For a first look at crystals that contain selenium, the table shows the volume per atom, formation energy and density of states near the Fermi level of 6 of them, as calculated with PBE+D3(BJ) in GPAW 26.7.0.

```
crystal     structure  volume per atom (Å³)  formation energy (eV/atom)  DOS within 0.2 eV of the Fermi level (states/eV per atom)
Os2TeSe3         P3m1                 21.09                       0.180                                                       0.74
BiSe         wurtzite                 29.92                      −0.008                                                       0.69
NbWSe4          P-6m2                 20.43                      −0.699                                                       0.45
HfSnSe2S2        C2/m                 23.84                      −0.910                                                       0.17
ZrTiTe2Se2         Pm                 24.54                      −1.007                                                       0.32
ZrHfTe2Se2         Pm                 26.39                      −1.096                                                       0.22
```

There is a tendency here: a higher density of states near the Fermi level usually goes along with a higher formation energy. Here is one case that does not fit: the density of states near the Fermi level is 0.32 states/eV per atom for ZrTiTe2Se2 and 0.17 states/eV per atom for HfSnSe2S2, while the formation energy is −1.007 eV/atom for ZrTiTe2Se2 and −0.910 eV/atom for HfSnSe2S2, so ZrTiTe2Se2 has the lower formation energy of the two. Of all the crystals in the table, Os2TeSe3 has the highest formation energy, 0.180 eV/atom, and ZrHfTe2Se2 has the lowest, −1.096 eV/atom.

These results don't tell us which crystals can be made in practice. Some of the crystals here exist only on paper.